Each row gives the density of states near the Fermi level, lattice parameter a and density of one of 11 crystals of space group Pm-3m, as calculated with r2SCAN-L in VASP.

```
crystal  DOS within 0.2 eV of the Fermi level (states/eV per atom)  a (Å)  density (g/cm³)
Zr3TaC4                                                       0.21  4.643             8.34
Hf3TaC4                                                       0.18  4.591            13.12
TaNb3C4                                                       0.37  4.484             9.35
Sc3InO                                                        0.70  4.437             5.05
Ti3TaC4                                                       0.22  4.373             7.40
Sc3AlO                                                        0.69  4.365             3.55
Sc3GaO                                                        0.63  4.338             4.49
ZrV3C4                                                        0.58  4.321             6.01
HfV3C4                                                        0.57  4.303             7.91
TaV3C4                                                        0.57  4.262             8.19
NbV3C4                                                        0.57  4.261             6.31
```

Density ranges from 3.55 g/cm³ for Sc3AlO to 13.12 g/cm³ for Hf3TaC4. As a rule, a higher density goes with a lower density of states near the Fermi level, though not in every case. TaV3C4 goes against this: its density is higher than that of Ti3TaC4 (8.19 g/cm³ against 7.40 g/cm³), yet its density of states near the Fermi level is higher (0.57 states/eV per atom against 0.22 states/eV per atom). Going down the group, each step raises the density: Ti3TaC4 7.40 g/cm³, Zr3TaC4 8.34 g/cm³, Hf3TaC4 13.12 g/cm³. Nearly equal density does not mean nearly equal density of states near the Fermi level. For Zr3TaC4 and TaV3C4 the density is 8.34 g/cm³ and 8.19 g/cm³, the density of states near the Fermi level 0.21 states/eV per atom and 0.57 states/eV per atom.